The table lists 21 sheets that contain scandium together with their layer spacing and mean nearest-neighbour distance. All values were calculated with PBE+D3(BJ) in VASP.

```
crystal                          form  layer spacing (Å)  mean nearest-neighbour distance (Å)
ScBi2SbTe4Se2                2 layers               9.92                               2.8919
ScSb3Te5Se                   2 layers              10.01                               2.8644
Sc5Cl8                       2 layers               6.66                               2.5299
ScNbPS2                      3 layers               8.77                               2.4843
ScGaO3                       4 layers               6.84                               1.9167
LaScTe3                      3 layers              10.58                               2.8844
ScBiSb2Te3Se3                2 layers               9.91                               2.8154
ScAuSeS                      3 layers               6.34                               2.4737
ScVTe10                      2 layers               7.17                               2.8295
ScSbTeSe2                    3 layers               9.60                               2.7985
ScNbP2Br2                    3 layers               5.80                               2.5106
Sc2Te2Se                     3 layers               9.72                               2.8178
ScVAs2Br2                    2 layers               6.15                               2.5060
ScGeSbSe4        parallel, Se over Se              13.42                               2.6732
ScGaS3            parallel, S over Ga               9.02                               2.3397
ScNbS4                       2 layers               5.61                               2.4599
Sc2Sb2Te5Se                  2 layers              10.30                               2.8781
ScBiSb2Te6                   2 layers              10.12                               2.9560
ScNbSe2S2                    2 layers               6.09                               2.5198
ScInTe2S       turned 180°, S over In               9.61                               2.7556
ScBiTe2S                     2 layers               9.84                               2.8663
```

For ScGeSbSe4 the layer spacing is 13.42 Å, the largest value in the table. For ScNbS4 it is 5.61 Å, the smallest value. A tendency appears when we sort by the mean nearest-neighbour distance. As the mean nearest-neighbour distance becomes larger, the layer spacing mostly becomes larger.

An exception to the trend: ScBiTe2S has a larger mean nearest-neighbour distance than ScGeSbSe4 (2.8663 Å against 2.6732 Å), but a smaller layer spacing (9.84 Å against 13.42 Å). We find the same kind of exception for ScNbSe2S2 and ScGaS3. Here ScNbSe2S2 has the larger mean nearest-neighbour distance, 2.5198 Å compared with 2.3397 Å. Its layer spacing should then follow the tendency. Instead, the layer spacing of ScNbSe2S2 is smaller, at 6.09 Å compared with 9.02 Å for ScGaS3. Split the table into two groups. The 7 crystals that contain antimony have a mean layer spacing of 10.47 Å. The others have a mean of 7.73 Å.